# Antimony-doped crystals: substitution energy and maximum gap near the Fermi level

The table below lists the substitution energy and maximum gap near the Fermi level of 11 antimony-doped crystals, all calculated with HSE06 in the unnamed plane-wave code.

```
crystal      crystal structure                             defect  substitution energy (eV)  max. gap near the Fermi level (eV)
ZrO2                    P2_1/c         Sb-doped, cell of 48 atoms                      8.19                               2.400
MgSiN2                  Pna2_1         Sb-doped, cell of 32 atoms                      6.86                               1.206
GaN                   wurtzite         Sb-doped, cell of 36 atoms                      5.02                               1.992
NbBr2O                       –  Sb-doped, sheet, cell of 32 atoms                      4.53                               1.210
TiFe4Si3                P4/mmm         Sb-doped, cell of 32 atoms                      4.36                               0.867
MgSe                  wurtzite         Sb-doped, cell of 48 atoms                      4.31                               1.346
Mg3Pb4Se4S3                R3m         Sb-doped, cell of 42 atoms                      2.47                               0.497
Ga2S3                     P6_1         Sb-doped, cell of 30 atoms                      2.35                               0.877
Cu3AsS4                 Pmn2_1         Sb-doped, cell of 32 atoms                      2.11                               0.391
Bi2S3O12                  C2/c         Sb-doped, cell of 34 atoms                      0.70                               5.649
SrAgBiSe3               P2_1/m         Sb-doped, cell of 24 atoms                      0.48                               1.450
```

The substitution energy ranges from 0.48 eV for Sb-doped SrAgBiSe3 up to 8.19 eV for Sb-doped ZrO2. Knowing the maximum gap near the Fermi level of a crystal in this table tells us little about its substitution energy. The mean substitution energy is 1.91 eV for the 4 crystals that contain sulfur, and 4.82 eV for those that do not.

The defect energies are for neutral defects, with atoms exchanged with the pure elements.